**Table of distance to the site's neighbours and density of states near the Fermi level for gallium-doped crystals**

The table covers 9 gallium-doped crystals. Each row gives the distance to the site's neighbours and density of states near the Fermi level as calculated with HSE06 in the unnamed plane-wave code.

```
crystal,crystal structure,defect,mean distance to neighbours (Å),DOS within 0.4 eV of the Fermi level (states/eV per atom)
Zr5Si3,P6_3/mcm,"Ga-doped, cell of 32 atoms",2.9440,0.369
YSi2,I4_1/amd,"Ga-doped, cell of 54 atoms",2.3938,0.346
AlPt,P2_13,"Ga-doped, cell of 32 atoms",2.7351,0.157
Ti,hcp,"Ga-doped, cell of 36 atoms",2.8650,0.670
In2Pt,antifluorite,"Ga-doped, cell of 24 atoms",2.6864,0.365
Hf3Si2,P4/mbm,"Ga-doped, cell of 30 atoms",2.7690,0.527
La4InTe3,I4/mmm,"Ga-doped, cell of 32 atoms",3.1460,0.334
MnAl12,Im-3,"Ga-doped, cell of 26 atoms",2.7771,0.235
Ru,hcp,"Ga-doped, cell of 36 atoms",2.6936,0.629
```

The extremes of the distance to the site's neighbours are Ga-doped La4InTe3 at 3.1460 Å and Ga-doped YSi2 at 2.3938 Å. In this table the density of states near the Fermi level and the distance to the site's neighbours show no clear relation.